Computed distance to the site's neighbours and substitution energy of selected point defects in crystals that contain sulfur

Listed here are the distance to the site's neighbours and substitution energy of 13 point defects in crystals that contain sulfur, as obtained from r2SCAN calculations run in the unnamed code.

<table>
<tr><th>crystal</th><th>crystal structure</th><th>defect</th><th>mean distance to neighbours (Å)</th><th>substitution energy (eV)</th></tr>
<tr><td>HgS</td><td>P6_3mc</td><td>Ga-doped, cell of 36 atoms</td><td>2.323</td><td>-1.0</td></tr>
<tr><td>CuInS2</td><td>I-42d</td><td>Nb-doped, cell of 32 atoms</td><td>2.425</td><td>0.3</td></tr>
<tr><td>Cd8Se3S5</td><td>P3m1</td><td>Br-doped, cell of 48 atoms</td><td>2.894</td><td>0.8</td></tr>
<tr><td>Cu2GeS3</td><td>Imm2</td><td>P-doped, cell of 30 atoms</td><td>2.222</td><td>1.1</td></tr>
<tr><td>Zn4SeS3</td><td>R3m</td><td>Hg-doped, cell of 32 atoms</td><td>2.520</td><td>1.7</td></tr>
<tr><td>ThSiS</td><td>I4/mmm</td><td>P-doped, cell of 30 atoms</td><td>2.891</td><td>1.7</td></tr>
<tr><td>CdHg2Se2S</td><td>Cmc2_1</td><td>As-doped, cell of 36 atoms</td><td>2.569</td><td>1.8</td></tr>
<tr><td>KCSN</td><td>Pbcm</td><td>P-doped, cell of 32 atoms</td><td>1.588</td><td>1.8</td></tr>
<tr><td>BaBBiS4</td><td>P-1</td><td>Zn-doped, cell of 42 atoms</td><td>2.198</td><td>1.9</td></tr>
<tr><td>ZnCd6Se3S4</td><td>R3m</td><td>Sb-doped, cell of 42 atoms</td><td>2.764</td><td>2.8</td></tr>
<tr><td>Zn7TeSe2S4</td><td>R3m</td><td>Bi-doped, cell of 42 atoms</td><td>2.871</td><td>3.2</td></tr>
<tr><td>Sc2S3</td><td>Fddd</td><td>Sb-doped, cell of 40 atoms</td><td>2.911</td><td>3.8</td></tr>
<tr><td>Cd3SeS2</td><td>P-3m1</td><td>N-doped, cell of 24 atoms</td><td>2.415</td><td>4.1</td></tr>
</table>

The distance to the site's neighbours ranges from 1.588 Å for P-doped KCSN to 2.911 Å for Sb-doped Sc2S3. We see no clear connection between the substitution energy and the distance to the site's neighbours of these crystals.

We treat the defects as neutral, and the energies given are for exchange of atoms with the pure elements.